Computed formation energy, density of states near the Fermi level and Fermi velocity of crystals that contain tin

Below are 12 crystals that contain tin. Their formation energy, density of states near the Fermi level and Fermi velocity come from calculations with PBE, run in CP2K 2026.2. Keep in mind that the mean atomic mass is fixed by the formula. It is not an outcome of the calculations.

```
crystal            mean atomic mass (u)  formation energy (eV/atom)  DOS within 0.2 eV of the Fermi level (states/eV per atom)  mean Fermi velocity (×10⁵ m/s)
SiSn (rock salt)                     73                      0.3982                                                        0.5                            12.8
LiNi2Sn (Heusler)                    61                     -0.1646                                                        0.6                             5.2
BaSn (Cmcm)                         128                     -0.7152                                                        0.4                             3.4
LiCuSn2 (P-3m1)                      77                     -0.1093                                                        0.3                             9.4
InAuSn (I4mm)                       144                     -0.0329                                                        0.5                             9.7
GeSn (R-3m)                          96                      0.1109                                                        0.2                             5.0
GeSn (P2/c)                          96                      0.1799                                                        0.5                            10.4
HgSnBi2 (R3m)                       184                      0.1202                                                        0.3                             5.3
TiSnN2 (R-3m)                        49                     -0.4303                                                        0.2                             2.9
Li2MnSn (Heusler)                    47                     -0.0937                                                        0.5                             5.6
SiSn (I-4m2)                         73                      0.4446                                                        0.4                            12.2
ZnPtSn2 (P-3m1)                     124                     -0.2777                                                        0.4                             8.6
```

Of all the crystals here, SiSn (rock salt) has the highest Fermi velocity, with 12.8 ×10⁵ m/s. The lowest Fermi velocity is found for TiSnN2, with 2.9 ×10⁵ m/s. For most crystals here, the formation energy and the Fermi velocity change in the same direction. A higher formation energy usually comes with a higher Fermi velocity. GeSn (R-3m) and ZnPtSn2 go against this tendency. GeSn (R-3m) has the higher formation energy of the two (0.1109 eV/atom and -0.2777 eV/atom), but its Fermi velocity of 5.0 ×10⁵ m/s is lower than that of ZnPtSn2, which is 8.6 ×10⁵ m/s. Likewise, compare HgSnBi2 with LiCuSn2. The formation energy is higher for HgSnBi2, at 0.1202 eV/atom rather than -0.1093 eV/atom. The Fermi velocity does not follow this order. It is lower for HgSnBi2, 5.3 ×10⁵ m/s against 9.4 ×10⁵ m/s.